# Defect formation energy and gap between filled and empty levels of point defects in crystals that contain indium

Calculations with PBEsol in Quantum ESPRESSO gave the defect formation energy and gap between filled and empty levels of the 11 point defects in crystals that contain indium listed here.

| crystal | crystal structure | defect | defect formation energy (eV) | gap between filled and empty levels (eV) |
|---|---|---|---|---|
| Al3InP4 | I-42m | In-on-Al antisite (site 1 of 2), cell of 32 atoms | 0.819 | 1.540 |
| In4Sb2AsP | R3m | P-on-Sb antisite (site 2 of 2), cell of 32 atoms | −0.209 | 0.000 |
| AlGaIn2O6 | R3 | O vacancy (site 2 of 2), cell of 39 atoms | 4.625 | 1.493 |
| Ga2In2SbP3 | Cmm2 | Sb-on-Ga antisite, cell of 32 atoms | 1.695 | 0.310 |
| Ga2In2As3P | Fmm2 | As-on-P antisite, −1% biaxial strain in the (010) plane, cell of 32 atoms | 0.134 | 0.048 |
| GaInAsP | I2_12_12_1 | As vacancy, cell of 31 atoms | 2.639 | 0.000 |
| In4SbP3 | P-43m | H interstitial, cell of 33 atoms | 1.145 | 0.000 |
| ScGa2InO6 | R3 | Ga vacancy (site 2 of 2), cell of 39 atoms | 9.108 | 0.071 |
| Al2GaInN4 | Pm | N vacancy (site 3 of 4), cell of 31 atoms | 4.003 | 0.000 |
| Ga2In2AsP3 | R3m | P-on-As antisite, cell of 32 atoms | −0.219 | 0.276 |
| Ga5InAs6 | Pmm2 | As vacancy (site 3 of 4), cell of 23 atoms | 2.591 | 0.000 |

For the 3 crystals that contain aluminium, the mean gap between filled and empty levels came to 1.011 eV. The remaining crystals averaged 0.088 eV. The defect formation energy and the gap between filled and empty levels showed no evident connection among these crystals.

Each defect was neutral, and its energy was referred to atoms exchanged with the pure elements.